This table collects calculated static permittivity, formation energy and Poisson's ratio for 10 crystals that contain silicon. The calculations used PBEsol and were carried out in VASP 6.6.1.

```
crystal        structure  static relative permittivity  formation energy (eV/atom)  Poisson's ratio
SiSn2C3           Cmc2_1                            13                      0.4266             0.21
ZrSiGe4N8            R3m                            18                     -0.4617             0.29
SiGeSn2O8           Immm                            13                     -1.9496             0.28
ZnSiO3              Imm2                            13                     -2.2025             0.31
HfSi2GeO8           C2/m                            18                     -2.6448             0.26
Sc2SiGeO7             Cm                            12                     -2.9525             0.32
TiSiO4             F-43m                             5                     -2.9618             0.40
Y2SiGeO7              Cm                            10                     -3.0220             0.33
Lu2TaNbSi4O16      P-4m2                            13                     -3.0896             0.30
ZrHfTiSiO8            P2                            18                     -3.1932             0.36
```

There is an inverse tendency: where the Poisson's ratio is higher, the formation energy is usually lower. One exception is ZrSiGe4N8 compared with HfSi2GeO8. Its Poisson's ratio of 0.29 exceeds the 0.26 of HfSi2GeO8, while its formation energy of -0.4617 eV/atom is higher than the -2.6448 eV/atom of HfSi2GeO8. The comparison of Sc2SiGeO7 with Lu2TaNbSi4O16 gives another exception. Although Sc2SiGeO7 has a higher Poisson's ratio (0.32 versus 0.30), its formation energy is higher: -2.9525 eV/atom against -3.0896 eV/atom for Lu2TaNbSi4O16. Across the table, TiSiO4 is at the top end of the Poisson's ratio range with 0.40, and SiSn2C3 is at the bottom end with 0.21.